Calculated band gaps of crystals of space group P2

I calculated the band gaps of 15 crystals of space group P2 with mBJ, using VASP, and put the results in the table below. Before these calculations, the geometries had already been relaxed with PBE. I didn't compute the mean atomic mass. It is simply worked out from the formula.

```
crystal     mean atomic mass (u)  band gap (eV)
LaLuTa2O8                  66.98          5.086
LuYTa2O8                   62.81          5.373
Lu2TaNbO8                  62.65          4.585
LaYTa2O8                   59.81          5.024
LuTa2AlO8                  57.65          4.907
LuScTaNbO8                 51.81          4.439
HfSiO4                     45.10          7.435
LiAlW2O8                   44.13          4.066
GePbCO6                    43.09          2.335
ZrHfTi2O8                  41.12          3.781
Sc2TaNbO8                  40.98          4.351
SnSiO4                     35.13          4.636
SiGe3O8                    31.16          3.893
ZrSiO4                     30.55          6.014
SiGeO4                     27.45          6.579
```

The band gap ranges from 2.335 eV for GePbCO6 up to 7.435 eV for HfSiO4. As far as I can tell, the band gap doesn't follow the mean atomic mass here, in either direction.